The density of states near the Fermi level and mean nearest-neighbour distance given here for 11 crystals that contain molybdenum were calculated, with revTPSS as the method and VASP as the code. Unlike the other columns, the mean atomic mass is simply worked out from the formula.

| crystal | structure | DOS within 0.2 eV of the Fermi level (states/eV per atom) | mean nearest-neighbour distance (Å) | mean atomic mass (u) |
|---|---|---|---|---|
| NbMoN2 | Pmm2 | 0.40 | 2.2023 | 54.2 |
| TiNbMoN3 | P3m1 | 0.44 | 2.1417 | 46.5 |
| TaMoN2 | P-6m2 | 0.46 | 2.2053 | 76.2 |
| WMo | CsCl type | 0.53 | 2.7302 | 139.9 |
| TaMoC2 | P-3m1 | 0.56 | 2.2260 | 75.2 |
| TaMo | CsCl type | 0.60 | 2.7755 | 138.4 |
| MoSb | NiAs type | 0.63 | 2.7100 | 108.9 |
| HfTiMo2CN3 | P3m1 | 0.67 | 2.1826 | 59.0 |
| Al5Mo3 | P4/mmm | 0.67 | 2.6892 | 52.8 |
| TiMo | P4/mmm | 1.24 | 2.6372 | 71.9 |
| MnMo | CsCl type | 1.33 | 2.5656 | 75.4 |

Of all entries, TaMo has the largest mean nearest-neighbour distance (2.7755 Å), while TiNbMoN3 has the smallest (2.1417 Å). As a rule, the mean nearest-neighbour distance tends to be larger where the mean atomic mass is higher. Against the tendency, the mean nearest-neighbour distance of TaMoN2 is smaller than that of Al5Mo3 (2.2053 Å against 2.6892 Å), even though TaMoN2 has the higher mean atomic mass (76.2 u against 52.8 u).